Below you find the lattice parameter a and density of 14 crystals of space group P-3m1 that contain nitrogen. None of these values were measured. They were calculated with LAK in VASP.

```
crystal	a (Å)	density (g/cm³)
Ca2NCl	3.617	2.8
Ca2HN	3.516	2.4
Ca2NF	3.468	3.0
Zr2RuN3	3.310	7.8
Sc2InN3	3.261	5.6
Zr2HfN3	3.250	9.1
Sc2GaN3	3.161	5.1
Sc2AlN3	3.108	4.2
Nb2CN	3.055	7.9
TaMoN2	2.917	11.8
TiMoN2	2.895	7.0
TaMo3N4	2.885	10.4
TiMo3N4	2.880	8.0
VMo3N4	2.859	8.2
```

- Now compare the density with the lattice parameter a. Crystals with a higher density mostly have a smaller lattice parameter a. This is a tendency, not a strict rule.
- Take Zr2HfN3 and TiMoN2 as a counterexample. Their density values are 9.1 g/cm³ and 7.0 g/cm³. Their lattice parameter a values are 3.250 Å and 2.895 Å. So Zr2HfN3 has the higher density, but its lattice parameter a is larger.
- Let us start with the density. TaMoN2 has the highest density in the table, at 11.8 g/cm³. Ca2HN has the lowest, at 2.4 g/cm³.
- Here one element moves down its group: Sc2AlN3 4.2 g/cm³, Sc2GaN3 5.1 g/cm³, Sc2InN3 5.6 g/cm³. The density becomes larger with every step.